## Table of density and mean nearest-neighbour distance: crystals that contain zinc

This table holds calculated density and mean nearest-neighbour distance for 17 crystals that contain zinc. The calculations were done in UPET 0.3.1 at the PET-MAD-S 1.6 level.

```
crystal      structure  density (g/cm³)  mean nearest-neighbour distance (Å)
ZnCd3Se4         P-43m             5.49                                 2.54
ZnGeO3             R3c             6.51                                 1.89
MgZn7O8          Fm-3m             6.56                                 2.12
ZnGeN2            P3m1             5.98                                 1.87
Mg3Zn4InPt4       Pmm2            10.46                                 2.66
ZnSe            P6_422             5.81                                 2.49
ZnSiO3             R3c             5.60                                 1.82
Zn6Te5Se            Cm             5.59                                 2.57
Zn2AlAgSeS3         Cm             4.32                                 2.33
ZnBeSe2           P3m1             4.83                                 2.29
MgZn5Pb2Te8       P3m1             5.63                                 2.72
CaZnSeS            R3m             3.35                                 2.46
Zn2Cd3HgSe6       P3m1             5.87                                 2.56
Li2ZnSnSe4         I-4             4.30                                 2.49
CaZnSnSe4         Aem2             4.52                                 2.55
ZnSnTeSe          P3m1             4.90                                 2.65
ZnCd2F6           Immm             6.16                                 2.21
```

No crystal in the table exceeds the density of Mg3Zn4InPt4, which is 10.46 g/cm³, and none falls below that of CaZnSeS, which is 3.35 g/cm³. In this table, the mean nearest-neighbour distance and the density show no clear relation. Averaged over the 3 crystals that contain magnesium, the density is 7.55 g/cm³. The remaining crystals give a mean of 5.23 g/cm³.